The table lists the elastic constant C12, elastic constant C33 and minimum optical phonon frequency of 6 crystals of space group P4/nmm, calculated with HSE06 in the unnamed plane-wave code.

| crystal | C12 (GPa) | C33 (GPa) | min. optical phonon at Γ (cm⁻¹) |
|---|---|---|---|
| TaCrN | 264.3 | 539.6 | 113.56 |
| TaNbN | 176.1 | 424.2 | 100.92 |
| ZrCoGe2 | 93.6 | 204.1 | 101.89 |
| ScHfAl | 91.6 | 164.0 | 54.84 |
| ScHfSn | 89.2 | 189.6 | 90.79 |
| ZrNiGe2 | 58.8 | 186.9 | 96.75 |

Of all entries, TaCrN has the highest minimum optical phonon frequency (113.56 cm⁻¹) and ScHfAl the lowest minimum optical phonon frequency (54.84 cm⁻¹). Compared pair by pair, the crystal whose elastic constant C33 is higher usually has the higher minimum optical phonon frequency too. TaNbN and ZrCoGe2 run counter to this tendency. The elastic constant C33 of TaNbN (424.2 GPa) exceeds that of ZrCoGe2 (204.1 GPa), whereas the minimum optical phonon frequency of TaNbN (100.92 cm⁻¹) is lower than that of ZrCoGe2 (101.89 cm⁻¹).